**Crystals that contain indium: mean nearest-neighbour distance, band gap and formation energy**

For 12 crystals that contain indium, the table gives the mean nearest-neighbour distance, band gap and formation energy as obtained from r2SCAN+rVV10 calculations carried out with VASP.

| crystal | structure | mean nearest-neighbour distance (Å) | band gap (eV) | formation energy (eV/atom) |
|---|---|---|---|---|
| InB3As2N2 | P3m1 | 1.97 | 0.00 | 0.648 |
| InGe2SbTe5 | R3m | 2.90 | 0.00 | −0.148 |
| Ga2InSbN2 | P3m1 | 2.12 | 0.00 | −0.103 |
| GaInN2 | P-62m | 1.90 | 0.59 | 0.057 |
| InB5P3N3 | Amm2 | 1.64 | 0.69 | 0.051 |
| InGeTe3 | P-31m | 2.63 | 0.72 | −0.263 |
| GaInSe3 | R3m | 2.50 | 0.73 | −0.667 |
| In4AsP3 | Amm2 | 2.56 | 0.77 | −0.346 |
| LiInSe2 | R-3m | 2.77 | 1.24 | −0.991 |
| ScInN2 | R3m | 2.11 | 1.59 | −1.040 |
| Sc3Al2InN6 | C2 | 2.12 | 1.71 | −1.551 |
| GaInO3 | Pnma | 2.01 | 2.49 | −2.018 |

If the crystals are compared in pairs, the one with the higher formation energy mostly has the smaller band gap. The trend does not hold for GaInN2 and InGe2SbTe5. With 0.057 eV/atom, GaInN2 has the higher formation energy (against −0.148 eV/atom for InGe2SbTe5), but its band gap is larger: 0.59 eV against 0.00 eV.